Table of minimum optical phonon frequency, mean nearest-neighbour distance, band gap and maximum zone-centre phonon frequency without LO shift for crystals of space group P3m1 that contain selenium

The table below gives the minimum optical phonon frequency, mean nearest-neighbour distance, band gap and maximum zone-centre phonon frequency without LO shift of 11 crystals of space group P3m1 that contain selenium, as calculated with r2SCAN in VASP 6.6.1.

\begin{tabular}{lrrrr}
\hline
crystal & min. optical phonon at Γ (cm⁻¹) & mean nearest-neighbour distance (Å) & band gap (eV) & max. phonon at Γ, no LO shift (cm⁻¹) \\
\hline
Cd4Se3S & 28.6 & 2.6144 & 1.121 & 274.7 \\
CdHg2Te2Se & 19.9 & 2.7584 & 0.000 & 163.7 \\
MgHgTeSe & 26.4 & 2.6571 & 0.287 & 284.9 \\
Mg2HgSeS2 & 31.6 & 2.5007 & 1.099 & 341.9 \\
Cd3HgSe2S2 & 22.8 & 2.5915 & 0.630 & 284.6 \\
Hg4TeSe2S & 15.2 & 2.6618 & 0.000 & 240.9 \\
Hg4TeSeS2 & 14.0 & 2.6299 & 0.000 & 263.5 \\
InAgSe2 & 26.6 & 2.5842 & 0.000 & 224.1 \\
Mg3SeS2 & 59.7 & 2.4653 & 3.428 & 378.2 \\
Cd3SeS2 & 32.7 & 2.5645 & 1.164 & 292.2 \\
MgCd3TeSe3 & 27.0 & 2.6497 & 1.176 & 304.8 \\
\hline
\end{tabular}

The band gap and the maximum zone-centre phonon frequency without LO shift broadly rise together: the crystals with a larger band gap mostly have a higher maximum zone-centre phonon frequency without LO shift. An exception is seen with Cd4Se3S and MgHgTeSe: Cd4Se3S has the larger band gap (1.121 eV against 0.287 eV), yet its maximum zone-centre phonon frequency without LO shift (274.7 cm⁻¹) is lower than that of MgHgTeSe (284.9 cm⁻¹). Another case of this kind is given by Cd3SeS2 and Mg2HgSeS2. The band gap of Cd3SeS2 is larger, at 1.164 eV against 1.099 eV, but the maximum zone-centre phonon frequency without LO shift of Cd3SeS2 is lower, with 292.2 cm⁻¹ compared with 341.9 cm⁻¹ for Mg2HgSeS2. Some of the crystals here exist only on paper, and calculations of this kind cannot show whether all of them can be made.